Films with (001) faces that contain molybdenum: density of states near the Fermi level and surface energy

The table gives calculated density of states near the Fermi level and surface energy for 11 films with (001) faces that contain molybdenum. The calculations were done in VASP at the PBEsol level.

```
crystal       crystal structure    film  DOS within 0.2 eV of the Fermi level (states/eV per atom)  surface energy (J/m²)
GaMo4S8(001)              F-43m  14.5 Å                                                      0.525                    0.5
Al12Mo(001)                Im-3   3.8 Å                                                      0.689                    1.4
TiAl4Mo(001)               C2/m  12.1 Å                                                      0.466                    1.8
MoGe2(001)                 Pnma   8.5 Å                                                      0.487                    2.4
PtMo(001)                  Pmma  19.7 Å                                                      0.805                    2.5
Pt2Mo(001)                 Immm  12.4 Å                                                      0.832                    2.7
IrMo(001)                  Pmma  14.4 Å                                                      0.835                    2.8
AlMoB(001)                 Cmcm   6.2 Å                                                      0.689                    3.0
Nb2WMo2(001)               C2/m   8.2 Å                                                      1.031                    3.4
Mo2C(001)                  Pbcn  10.4 Å                                                      0.719                    3.6
W2Mo(001)                I4/mmm   9.5 Å                                                      0.977                    4.3
```

The highest density of states near the Fermi level we found belongs to Nb2WMo2(001), at 1.031 states/eV per atom. The lowest belongs to TiAl4Mo(001), at 0.466 states/eV per atom. Crystals with a higher density of states near the Fermi level mostly also have a higher surface energy.

IrMo(001) and Mo2C(001) depart from this pattern. The density of states near the Fermi level is higher for IrMo(001) (0.835 states/eV per atom) than for Mo2C(001) (0.719 states/eV per atom), yet the surface energy of IrMo(001), at 2.8 J/m², is lower than the 3.6 J/m² found for Mo2C(001). The 3 crystals that contain aluminium have a mean density of states near the Fermi level of 0.615 states/eV per atom, compared with 0.776 states/eV per atom for the others.